# A table of crystals of space group Pm and their densities of states near the Fermi level

Here are 12 crystals of space group Pm with their densities of states near the Fermi level. None of these numbers were measured. They come from PBE calculations run in CP2K. Before these calculations, the structures had been relaxed with PBEsol. The mean atomic mass is simply worked out from the chemical formula, not from the calculations.

```
crystal      mean atomic mass (u)  DOS within 0.2 eV of the Fermi level (states/eV per atom)
CuAg5Sn2                   105.04                                                       0.26
Ni3Pt3SiGe2                103.85                                                       0.26
NiPt3Si3Ge                 100.10                                                       0.28
ZrHf2IrSi4                  94.10                                                       0.37
HfTiSiGe                    81.77                                                       0.34
Co2PtIrSi4                  77.19                                                       0.28
Co2PdIrSi4                  66.11                                                       0.27
Ni3PtSi3Ge                  66.01                                                       0.29
Co2NiIrSi4                  60.14                                                       0.41
ZrTi3Si3Ge                  48.96                                                       0.36
Fe2CoNiB4                   34.07                                                       0.47
MnFe2NiB4                   33.57                                                       0.39
```

The series Co2NiIrSi4 0.41 states/eV per atom, Co2PdIrSi4 0.27 states/eV per atom, Co2PtIrSi4 0.28 states/eV per atom swaps one element for the next one down its group. The density of states near the Fermi level goes up at some steps and down at others. As a rule, the density of states near the Fermi level goes down as the mean atomic mass goes up. It is a tendency, not a law. ZrHf2IrSi4 and Co2PdIrSi4 go against the trend. The mean atomic mass is 94.10 u for ZrHf2IrSi4 and 66.11 u for Co2PdIrSi4. But the density of states near the Fermi level is 0.37 states/eV per atom for ZrHf2IrSi4 and 0.27 states/eV per atom for Co2PdIrSi4, so it is higher for ZrHf2IrSi4. 4 crystals in the table contain platinum. Their mean density of states near the Fermi level is 0.28 states/eV per atom. For the rest, it is 0.36 states/eV per atom.